This table gives 9 crystals of three elements and their volume per atom, minimum direct gap and effective electron mass. All values come from PBEsol calculations run in VASP.

```
crystal           volume per atom (Å³)  minimum direct gap (eV)  electron mass (mₑ)
Ag2GeS3 (Cmc2_1)                 21.55                      0.6                 0.1
BeCd2Se3 (I-4m2)                 24.02                      1.0                 0.1
Li5PO (F-43m)                    14.34                      0.7                 0.2
YInN2 (P-3m1)                    13.43                      1.0                 0.3
Lu2MgO4 (I4/mmm)                 11.42                      3.3                 0.3
K2ZrO3 (Pnma)                    17.60                      3.8                 0.5
Al3GaS6 (R3)                     17.29                      2.1                 0.7
TiGe2O6 (C2/c)                   12.91                      3.2                 1.6
Hf2TiO6 (P-3m1)                  10.08                      2.0                 1.8
```

Crystals with a larger volume per atom mostly have a smaller effective electron mass. The tendency does not hold for Al3GaS6 and Lu2MgO4. The volume per atom of Al3GaS6 is larger: 17.29 Å³ against 11.42 Å³. But its effective electron mass is larger: 0.7 mₑ against 0.3 mₑ.

The table holds 5 crystals that contain oxygen. The mean volume per atom is 13.27 Å³ for these and 19.07 Å³ for the rest. BeCd2Se3 has the largest volume per atom in the table (24.02 Å³). The smallest belongs to Hf2TiO6 (10.08 Å³).